Results for crystals of space group I-42d: minimum direct gaps

The table lists minimum direct gaps for 9 crystals of space group I-42d, calculated with PBE in GPAW 26.7.0. The crystal structures come from an earlier relaxation with r2SCAN. The mean atomic mass is not a calculated result. It follows from the formula.

| crystal | minimum direct gap (eV) | mean atomic mass (u) |
|---|---|---|
| AlAgS2 | 1.973 | 49.7 |
| AgGaS2 | 1.091 | 60.4 |
| CuBSe2 | 1.455 | 58.1 |
| GaCuSe2 | 0.201 | 72.8 |
| SiO2 | 5.936 | 20.0 |
| InAgS2 | 0.401 | 71.7 |
| AlCuSe2 | 1.028 | 62.1 |
| ZnSiP2 | 1.307 | 38.9 |
| ZnCdTe2 | 0.932 | 108.2 |

Crystals with a higher mean atomic mass tend to have a smaller minimum direct gap. Exceptions exist, among them AlAgS2 and ZnSiP2. The mean atomic mass of AlAgS2 is higher (49.7 u versus 38.9 u), while its minimum direct gap is larger (1.973 eV versus 1.307 eV). Of all entries, GaCuSe2 shows the smallest minimum direct gap, 0.201 eV, and SiO2 the largest minimum direct gap, 5.936 eV.